## Table of electron affinity, band gap and ionisation energy for films that contain silicon

I ran r2SCAN calculations in the unnamed plane-wave code for 12 films that contain silicon, and the table collects their electron affinity, band gap and ionisation energy. Structure relaxation was done earlier with PBE, and I kept those structures here.

```
crystal             crystal structure             film  electron affinity (eV)  band gap (eV)  ionisation energy (eV)
Si2Ge5C3(11-20)                   R3m            6.9 Å                   4.408          0.282                     4.7
SiGe2Pb(100)                   Pmn2_1            8.4 Å                   4.479          0.283                     4.8
Si3Ge2Sn2C3(11-20)                R3m            7.3 Å                   4.335          0.285                     4.6
NbSiC2(11-20)                    P3m1            4.8 Å                   4.296          0.440                     4.7
Si3GeSnC3(11-20)                 P3m1            6.8 Å                   4.331          0.458                     4.8
Al4SiC2(11-20)                   R-3m            7.1 Å                   3.762          0.479                     4.2
Si2GeC(100)                    Pmn2_1           10.0 Å                   4.520          0.509                     5.0
Si4Ge2SnC3(11-20)                 R3m            3.5 Å                   4.072          0.746                     4.8
Si3Ge3Sn2C2(010)                   Cm            3.8 Å                   4.018          0.954                     5.0
Si3GeSn2C4(11-20)                P3m1            3.4 Å                   3.813          1.054                     4.9
SiGe(010)                        Amm2  9.9 Å, H-capped                   3.389          1.238                     4.6
Si2GeSn(11-20)                   P3m1  4.1 Å, H-capped                   2.822          2.770                     5.6
```

Where the band gap is larger, the electron affinity is usually smaller. One case against the trend: for Si2GeC(100) the band gap is 0.509 eV and the electron affinity is 4.520 eV, for Si3Ge2Sn2C3(11-20) the band gap is 0.285 eV and the electron affinity is 4.335 eV. The larger band gap here comes with the larger electron affinity. Of all entries, Si2GeC(100) has the largest electron affinity, at 4.520 eV, and Si2GeSn(11-20) has the smallest, at 2.822 eV. Averaged over the 9 crystals that contain carbon, the electron affinity is 4.173 eV, against 3.563 eV for the rest.